### Table of volume per atom, maximum atomic spin moment, degree of spin polarisation near the Fermi level and Fermi velocity for crystals that contain cobalt

This page collects 7 crystals that contain cobalt together with their volume per atom, maximum atomic spin moment, degree of spin polarisation near the Fermi level and Fermi velocity, which we calculated with PBE using VASP.

| crystal | volume per atom (Å³) | max. spin moment of an atom (μB) | degree of spin polarisation (%) | mean Fermi velocity (×10⁵ m/s) |
|---|---|---|---|---|
| MnCoPI (P3m1) | 19.3 | 3.717 | 11.9 | 2.8 |
| MnCoSb (half-Heusler) | 16.4 | 3.209 | 85.6 | 3.3 |
| CoRh (P3m1) | 12.7 | 1.722 | 11.4 | 2.8 |
| Co2Pd (CdI2 type) | 12.6 | 1.803 | 62.6 | 3.6 |
| CoNi2Pt (P4mm) | 12.3 | 1.820 | 69.6 | 2.7 |
| CoRu (C2/m) | 12.2 | 0.995 | 7.3 | 3.1 |
| NaCoO2 (C2/m) | 10.6 | 1.616 | 95.1 | 1.0 |

The volume per atom ranges from 10.6 Å³ for NaCoO2 up to 19.3 Å³ for MnCoPI. The maximum atomic spin moment and the volume per atom broadly move together here, with a larger maximum atomic spin moment typically paired with a larger volume per atom. One exception to this is CoNi2Pt, which has a larger maximum atomic spin moment than CoRh (1.820 μB against 1.722 μB), yet its volume per atom of 12.3 Å³ is smaller than the 12.7 Å³ of CoRh.